For 14 crystals of space group Pm that contain iodine we have calculated the band gap and lattice parameter a with PBE+D3(BJ), and the runs were done in GPAW 26.7.0. The results are tabulated below. Band gaps calculated with PBE+D3(BJ) are usually smaller than measured ones.

```
crystal	band gap (eV)	a (Å)
Mg2CdHgI8	1.913	8.6616
Bi4Se3SI4	1.464	8.6160
Sb4Se3SI4	1.298	8.5849
Sb4SeS3I4	1.414	8.4781
As4Se3SI4	0.990	8.4502
CdGeI4	1.832	7.2933
Hf2I3Br3	0.000	6.8409
Zr2I3Br3	0.000	6.8199
Ti2I2BrCl3	0.000	6.3537
ScNbP2I2	0.560	6.3360
Ti2I3Cl3	0.000	6.3304
Ti2IBr2Cl3	0.000	6.2868
LuNbP2I2	1.028	6.2042
WMoAs2I2	0.000	6.1267
```

Taken across the table, the crystals with the larger band gap mostly show the larger lattice parameter a too. Compare LuNbP2I2 and Hf2I3Br3. Although LuNbP2I2 has the larger band gap (1.028 eV, with 0.000 eV for Hf2I3Br3), its lattice parameter a is smaller, at 6.2042 Å against 6.8409 Å.

In the series As4Se3SI4 8.4502 Å, Sb4Se3SI4 8.5849 Å, Bi4Se3SI4 8.6160 Å, only one element is swapped for the next one down its group, and the lattice parameter a increases at every step. Of the crystals listed, 4 contain selenium. Their mean lattice parameter a is 8.5323 Å, whilst the others come to 6.7253 Å. For lattice parameter a, the extremes are Mg2CdHgI8 at 8.6616 Å and WMoAs2I2 at 6.1267 Å, the former being the largest and the latter the smallest in the set.